Computed change in volume per atom and density of states near the Fermi level for point defects in crystals that contain rhodium

We calculated the change in volume per atom and density of states near the Fermi level of 14 point defects in crystals that contain rhodium with PBEsol in Quantum ESPRESSO and list the results below.

```
crystal     crystal structure                      defect  change in volume (%)  DOS within 0.4 eV of the Fermi level (states/eV per atom)
Al6Ni5Rh               P4/mmm                    16.7% Si                  −1.2                                                      0.357
Rh4SbAs                  R-3m                       25% P                  −1.1                                                      0.419
ScRh3B                  Pm-3m                      25% Ti                  −0.9                                                      0.456
Al2Cu2Rh                  R3m                      25% Si                  −0.9                                                      0.453
LaRhAs                 I4_1md                      25% Si                  −0.3                                                      0.583
Al3Rh              Cu3Au type  Ga-doped, cell of 32 atoms                   0.0                                                      0.315
Rh                        fcc  Ir-doped, cell of 27 atoms                   0.1                                                      1.355
Ti2Ga2PtRh              P-6m2                      25% Nb                   0.9                                                      0.553
MgRh6P4                 P-6m2  As-doped, cell of 33 atoms                   0.9                                                      0.444
RhRu9                   P-6m2                    11.1% Pd                   0.9                                                      0.917
RhO2                 P4_2/mnm   F-doped, cell of 24 atoms                   1.0                                                      0.562
YRh2              cubic Laves                      25% La                   1.6                                                      0.691
Li4RhH4                  I4/m   F-doped, cell of 36 atoms                   2.6                                                      0.138
Rh2As            antifluorite                      25% Sb                   4.1                                                      0.412
```

Knowing the density of states near the Fermi level of a crystal in this set says little about its change in volume per atom. Rh4SbAs with 25% P and Rh2As with 25% Sb are almost alike in density of states near the Fermi level, at 0.419 states/eV per atom and 0.412 states/eV per atom, while their values of change in volume per atom, −1.1 % and 4.1 %, are well apart. Among these crystals, the density of states near the Fermi level is highest for Ir-doped Rh (1.355 states/eV per atom) and lowest for F-doped Li4RhH4 (0.138 states/eV per atom).